The maximum atomic spin moment and gap between filled and empty levels shown here for 7 point defects in crystals that contain caesium were obtained by calculation, with PBE as the method and GPAW 26.7.0 as the program.

| crystal | crystal structure | defect | max. spin moment of an atom (μB) | gap between filled and empty levels (eV) |
|---|---|---|---|---|
| CsI | CsCl type | I vacancy, cell of 31 atoms | 0.0 | 0.02 |
| CsCdF3 | cubic perovskite | Cd vacancy, cell of 34 atoms | 0.1 | 0.00 |
| Cs6InAs3 | P2_1/m | Cd-doped, cell of 40 atoms | 0.1 | 0.06 |
| CsSb2S4 | P-1 | Sb vacancy (site 2 of 2), cell of 27 atoms | 0.1 | 0.12 |
| Cs2BiSbO4 | C2 | 25% N | 0.1 | 0.03 |
| CsSbS2 | P2_1/c | 12.5% Cl | 0.2 | 0.52 |
| Cs4PtIrF12 | P-3m1 | H interstitial, cell of 37 atoms | 0.5 | 0.00 |

Among the crystals, 3 contain antimony. Their mean gap between filled and empty levels is 0.22 eV, whereas that of the others is 0.02 eV. Knowing the gap between filled and empty levels of a crystal in this table tells us little about its maximum atomic spin moment.